### Crystals that contain aluminium: mean nearest-neighbour distance and density

For 16 crystals that contain aluminium, we worked out the mean nearest-neighbour distance and density. The method was rSCAN, and the program was VASP. The table shows the values.

| crystal | mean nearest-neighbour distance (Å) | density (g/cm³) |
|---|---|---|
| Al3GaAs2P2 (R3m) | 2.3904 | 3.49 |
| AlSbO4 (P3_221) | 1.7690 | 3.86 |
| GaAlN2 (Pmn2_1) | 1.8968 | 4.76 |
| Y2ScAlO6 (R-3) | 1.9829 | 5.09 |
| TaMnAlCo (F-43m) | 2.5525 | 10.44 |
| Al3AgSn (Cm) | 2.8037 | 5.45 |
| Sc3Al2BN6 (P3m1) | 1.8660 | 3.35 |
| AlGaSbAs (R3m) | 2.5191 | 4.66 |
| ScAlGa2N4 (Pm) | 1.9296 | 4.68 |
| Al2Ru (Fddd) | 2.5685 | 6.24 |
| LaAlO3 (cubic perovskite) | 2.0452 | 6.59 |
| AlRu (CsCl type) | 2.5815 | 8.03 |
| AlNiCuMo (Pmmm) | 2.6146 | 7.86 |
| ZnAl2O4 (spinel) | 1.9140 | 4.64 |
| GaAlN2 (Pmc2_1) | 1.8999 | 4.76 |
| Y3Al2BN6 (P3m1) | 1.9145 | 4.24 |

Al3AgSn has the largest mean nearest-neighbour distance in the table, at 2.8037 Å. AlSbO4 has the smallest mean nearest-neighbour distance, at 1.7690 Å. There is a trend in the table. Crystals with a larger mean nearest-neighbour distance tend to have a higher density. Compare Al3GaAs2P2 with GaAlN2 (Pmn2_1). The mean nearest-neighbour distance is larger for Al3GaAs2P2 (2.3904 Å) than for GaAlN2 (Pmn2_1) (1.8968 Å). But the density of Al3GaAs2P2 (3.49 g/cm³) is lower than that of GaAlN2 (Pmn2_1) (4.76 g/cm³). For mean nearest-neighbour distance, TaMnAlCo and Al2Ru are almost equal (2.5525 Å and 2.5685 Å). For density, they are clearly apart (10.44 g/cm³ and 6.24 g/cm³).